# Table of band gaps for crystals of space group R3m

For 9 crystals of space group R3m, the band gaps were calculated with LDA using VASP, and the results are collected in the following table. The atomic positions and cell shapes were optimized in advance with another method, PBE. The mean atomic mass is derived from the composition given by the formula, not from any calculation. With LDA, calculated band gaps generally fall below the measured values. These calculations say nothing about whether every crystal listed can actually be made, and some exist only on paper.

\begin{tabular}{lrr}
\hline
crystal & band gap (eV) & mean atomic mass (u) \\
\hline
HfSiC2 & 1.160 & 58 \\
MgZn3CdSe5 & 0.700 & 73 \\
MgZn3CdO5 & 0.373 & 41 \\
MgZn3CdS5 & 1.410 & 49 \\
Si4PbC5 & 0.378 & 38 \\
K2Ba3Sr3 & 0.000 & 94 \\
Co2NiRuSi8 & 0.000 & 42 \\
NbVSiC & 0.000 & 46 \\
AlIn4Sb3P2 & 0.000 & 91 \\
\hline
\end{tabular}

No clear connection between the band gap and the mean atomic mass can be seen among these crystals.